Consider 16 crystals of space group Pm that contain selenium. For each of them, density, volume per atom and lattice parameter b were calculated with PBE+D3(BJ), using VASP, and the results are collected in the table.

```
crystal        density (g/cm³)  volume per atom (Å³)   b (Å)
W4Se5S3                   8.97                18.918  3.2317
Ti4Te2Se3S3               5.07                21.265  3.4345
Ti4Te3SeS4                4.90                22.051  3.3488
ZrTiTe2Se2                6.19                24.705  3.6826
NbWSeS3                   6.70                18.669  3.2614
ZrMo3Te5Se3               7.48                23.211  3.3615
Hf4TeSe7                  7.77                24.825  3.7328
TiW2MoTe3Se4S             8.03                21.395  3.3252
HfSn3Se4S4                5.65                23.957  3.7279
ZrTeSe                    6.09                27.062  3.7922
WSnSeS3                   6.25                21.152  3.3481
ZrTiSeS5                  4.00                19.614  3.5199
Pt4TeSe4S3                9.44                19.342  3.7363
Zr4Se3S5                  4.65                22.677  3.5911
Sb8Te3Se2S7               5.54                26.076  3.9601
W2Sn2Se7S                 6.60                24.953  3.5038
```

Of all entries, ZrTeSe shows the largest volume per atom (27.062 Å³), while NbWSeS3 shows the smallest (18.669 Å³). As a rule, though not without exceptions, a larger volume per atom goes together with a larger lattice parameter b in this table. Compare ZrMo3Te5Se3 with Pt4TeSe4S3. With 23.211 Å³ against 19.342 Å³, ZrMo3Te5Se3 has the larger volume per atom, and still its lattice parameter b is smaller: 3.3615 Å against 3.7363 Å. Splitting the table helps. For the 12 crystals that contain sulfur, the mean volume per atom is 21.672 Å³, and for the remaining ones it is 24.951 Å³. Keep in mind that some of these crystals exist only on paper, and calculations like these do not tell us whether all of them can be made.